Calculations with VASP at the PBE+D3(BJ) level have now been completed for 7 crystals that contain fluorine, and the table gives their densities of states near the Fermi level. Before these calculations, all structures were relaxed with PBE. Unlike the other columns, the mean atomic mass comes from the formula and not from the calculations.

| crystal | mean atomic mass (u) | DOS within 0.2 eV of the Fermi level (states/eV per atom) |
|---|---|---|
| AgSiF6 (P-1) | 31 | 0.668 |
| AgGeF6 (P-1) | 37 | 0.624 |
| AgSnF6 (P-1) | 43 | 0.602 |
| K2AgF4 (C2/m) | 37 | 0.601 |
| K2AuF4 (C2/m) | 50 | 0.509 |
| AgPbF6 (P-1) | 54 | 0.506 |
| CsAgF3 (I4/mcm) | 60 | 0.223 |

Where the mean atomic mass is higher, the density of states near the Fermi level is usually lower. The trend does not hold for AgSnF6 and K2AgF4. Although AgSnF6 has the higher mean atomic mass (43 u against 37 u), its density of states near the Fermi level is higher: 0.602 states/eV per atom against 0.601 states/eV per atom.